Surface energy and mean nearest-neighbour distance of films with (100) faces that contain chlorine

Calculations with PET-OMAD-S in UPET 0.3.1 give the surface energy and mean nearest-neighbour distance of the 6 films with (100) faces that contain chlorine listed here.

\begin{tabular}{lrrrr}
\hline
crystal & crystal structure & film & surface energy (J/m²) & mean nearest-neighbour distance (Å) \\
\hline
Cu2AgCl3(100) & I-4m2 & 3.8 Å & 0.11 & 2.25 \\
Li3ICl2(100) & I4/mmm & 3.9 Å & 0.14 & 2.42 \\
RbGeCl3(100) & P2\_1/m & 5.5 Å & 0.09 & 2.50 \\
K2Na3Cl5(100) & I4/mmm & 6.3 Å & 0.28 & 2.83 \\
Ga2AsCl(100) & Pmn2\_1 & 8.0 Å & 0.20 & 2.40 \\
Cs5Br4Cl(100) & I4/m & 11.3 Å & 0.11 & 3.43 \\
\hline
\end{tabular}

In this table, the mean nearest-neighbour distance and the surface energy show no clear relation to each other. Among these crystals, the surface energy is highest for K2Na3Cl5(100) and lowest for RbGeCl3(100), at 0.28 J/m² and 0.09 J/m² respectively.